Maximum atomic spin moment and change in volume per atom in point defects in crystals that contain aluminium

The table lists the maximum atomic spin moment and change in volume per atom of 9 point defects in crystals that contain aluminium, calculated with r2SCAN in the unnamed plane-wave code.

```
crystal	crystal structure	defect	max. spin moment of an atom (μB)	change in volume (%)
AlPt	P2_13	3.12% Mn	4.0	0.3
AlN	wurtzite	Mn-doped, cell of 72 atoms	3.3	0.4
BaAl2Se2S2	Cccm	25% As	0.4	0.5
GaAlSb2	R3m	Ti-doped, cell of 28 atoms	0.9	0.8
TiAl2O5	Cmcm	Zn-doped, cell of 48 atoms	0.3	1.2
AlBN2	Pmc2_1	Si-doped, cell of 64 atoms	0.1	1.4
MnAlGe	P4/nmm	Hg-doped, cell of 24 atoms	2.7	2.1
Cs2AlAgCl6	Fm-3m	Sn-doped, cell of 40 atoms	0.2	3.4
AlAgO2	R-3m	Hg-doped, cell of 28 atoms	0.2	5.5
```

The data show a tendency for the change in volume per atom to be smaller in crystals whose maximum atomic spin moment is larger. Hg-doped MnAlGe and BaAl2Se2S2 with 25% As run counter to this trend. The maximum atomic spin moment is 2.7 μB for Hg-doped MnAlGe and 0.4 μB for BaAl2Se2S2 with 25% As, whereas the change in volume per atom is 2.1 % and 0.5 %, so that the change in volume per atom of Hg-doped MnAlGe is larger despite its larger maximum atomic spin moment. The smallest change in volume per atom in the table is that of AlPt with 3.12% Mn (0.3 %), and the largest change in volume per atom is that of Hg-doped AlAgO2 (5.5 %).